The table lists 12 films that contain iron. For each, it gives the density of states near the Fermi level, net spin moment per atom and work function. All values were calculated with r2SCAN in the unnamed plane-wave code. The geometries were not relaxed in this step. They had been relaxed with PBE before.

| crystal | crystal structure | film | DOS within 0.2 eV of the Fermi level (states/eV per atom) | net moment per atom (μB) | work function (eV) |
|---|---|---|---|---|---|
| FeCo(100) | Cmmm | 8.5 Å | 0.5 | 2.430 | 3.78 |
| Al2Fe3Ni5(101) | – | 10 Å, Al at the surface | 0.5 | 1.117 | 4.73 |
| Fe3Co2(0001) | R-3m | 12.3 Å | 0.5 | 2.412 | 4.37 |
| FeCoPd2(110) | Pmmm | 6.6 Å | 0.6 | 1.522 | 4.73 |
| Fe3Ni5Ru2(101) | – | 10 Å, Ru at the surface | 0.7 | 1.408 | 5.21 |
| Fe2NiRu(110) | P4/mmm | 8.4 Å | 0.7 | 2.054 | 4.78 |
| Fe2CoNi(100) | Imm2 | 6.2 Å | 0.7 | 2.134 | 4.17 |
| Fe3Ge(111) | Cu3Au type | 8.4 Å | 0.7 | 1.924 | 4.63 |
| Fe2Co5(100) | – | 8 Å, Fe at the surface | 0.7 | 2.184 | 4.16 |
| FeNi(100) | C2/m | 16.5 Å | 0.8 | 1.796 | 4.87 |
| Fe2Ni(001) | I4/mmm | 5.5 Å | 0.9 | 2.201 | 4.69 |
| Fe3Si(110) | Fm-3m | 4.0 Å | 1.0 | 1.961 | 4.59 |

FeCo(100) has the largest net spin moment per atom in the table, at 2.430 μB. Al2Fe3Ni5(101) has the smallest, at 1.117 μB. Compare the net spin moment per atom with the work function. Crystals with a larger net spin moment per atom mostly have a smaller work function. This is a tendency, not a rule. An exception is FeNi(100) compared with Al2Fe3Ni5(101). Its net spin moment per atom is larger: 1.796 μB versus 1.117 μB. Its work function is larger: 4.87 eV versus 4.73 eV. Consider the crystals that contain cobalt. There are 5 of them. On average their net spin moment per atom is 2.136 μB, against 1.780 μB for the others.